# Calculated volume per atom, density of states near the Fermi level and maximum atomic spin moment of crystals that contain copper

Here are the calculated volume per atom, density of states near the Fermi level and maximum atomic spin moment of 8 crystals that contain copper. Method: PBEsol, run in Quantum ESPRESSO 7.5.

```
crystal            volume per atom (Å³)  DOS within 0.2 eV of the Fermi level (states/eV per atom)  max. spin moment of an atom (μB)
FeCu2GeS4 (I-42m)                 17.78                                                       0.32                               2.9
SrFeCuO3 (Amm2)                   12.99                                                       0.33                               2.8
Co3Cu2Pd (P3m1)                   11.58                                                       0.78                               1.8
CoCu3 (Cmme)                      11.12                                                       0.58                               1.8
Co5Cu (P-62m)                     10.50                                                       0.73                               1.7
CoCu5 (R-3m)                      13.32                                                       0.96                               1.5
NiCu (P4/nmm)                     10.78                                                       1.07                               0.4
CuRh (WC type)                    12.69                                                       1.37                               0.2
```

Of all crystals here, CuRh has the highest density of states near the Fermi level (1.37 states/eV per atom) and FeCu2GeS4 the lowest density of states near the Fermi level (0.32 states/eV per atom). Where the maximum atomic spin moment is larger, the density of states near the Fermi level is usually lower. Co3Cu2Pd and Co5Cu break the trend. With 1.8 μB, the maximum atomic spin moment of Co3Cu2Pd is larger than the 1.7 μB of Co5Cu. The density of states near the Fermi level of Co3Cu2Pd is higher, though: 0.78 states/eV per atom against 0.73 states/eV per atom.